# Films with (001) faces and their ionisation energy, minimum direct gap and electron affinity

I calculated the ionisation energy, minimum direct gap and electron affinity of 7 films with (001) faces with r2SCAN, running the unnamed code, and set out the values in the table below.

```
crystal          crystal structure                     film  ionisation energy (eV)  minimum direct gap (eV)  electron affinity (eV)
LaYO3(001)                    C2/m                   22.9 Å                     5.2                      4.1                   1.189
BaTiS4(001)                   C2/c                   13.9 Å                     5.4                      1.7                   3.872
SnO2(001)                     Pbcn                   10.5 Å                     7.5                      1.1                   6.396
Rb3B3H8Cl4(001)                  –  10 Å, Cl at the surface                     4.0                      1.7                   2.328
NbGaO4(001)                   P2/c                    9.9 Å                     7.2                      3.1                   4.160
Ge(001)                    diamond          7.2 Å, H-capped                     5.1                      1.9                   3.216
Li2O(001)                     Pnma                    5.8 Å                     3.7                      2.8                   0.906
```

There is a tendency, though not a strict one, for the ionisation energy to increase with the electron affinity. A counterexample: Rb3B3H8Cl4(001) (electron affinity 2.328 eV, ionisation energy 4.0 eV) and LaYO3(001) (electron affinity 1.189 eV, ionisation energy 5.2 eV). The electron affinity of Rb3B3H8Cl4(001) is larger, yet its ionisation energy is lower. The ionisation energy ranges from 3.7 eV for Li2O(001) to 7.5 eV for SnO2(001).